This table covers 10 crystals that contain europium. It shows the net spin moment per atom and volume per atom of each. The values were computed with PBE+U, using VASP 6.6.1.

| crystal | net moment per atom (μB) | volume per atom (Å³) |
|---|---|---|
| Eu4Mg3Ga2Sn3 (P6_3/mmc) | 2.5 | 28.02 |
| SrEu2In4Sn (Cmcm) | 1.8 | 31.24 |
| Eu2Mg3Sb4 (Cmce) | 1.5 | 27.64 |
| Eu6Mg15Cd8C (Fm-3m) | 1.4 | 25.62 |
| EuCo3Sn2 (P6/mmm) | 1.0 | 18.24 |
| Eu3Pd20As6 (Fm-3m) | 0.7 | 17.53 |
| EuCu3Si7 (R-3c) | 0.6 | 15.79 |
| Na3Eu3GaAs4 (P6_3mc) | 0.6 | 27.50 |
| Ca2EuZn9Ni6 (P6/mmm) | 0.4 | 16.10 |
| EuAl4Co (Pmma) | 0.0 | 18.32 |

- SrEu2In4Sn has the largest volume per atom in the table, at 31.24 Å³. EuCu3Si7 has the smallest, at 15.79 Å³.
- Crystals with a larger volume per atom mostly have a larger net spin moment per atom as well. This is a tendency, not a strict rule.
- An exception: Na3Eu3GaAs4 has a volume per atom of 27.50 Å³, above the 18.24 Å³ of EuCo3Sn2. Its net spin moment per atom, 0.6 μB, is smaller than the 1.0 μB of EuCo3Sn2.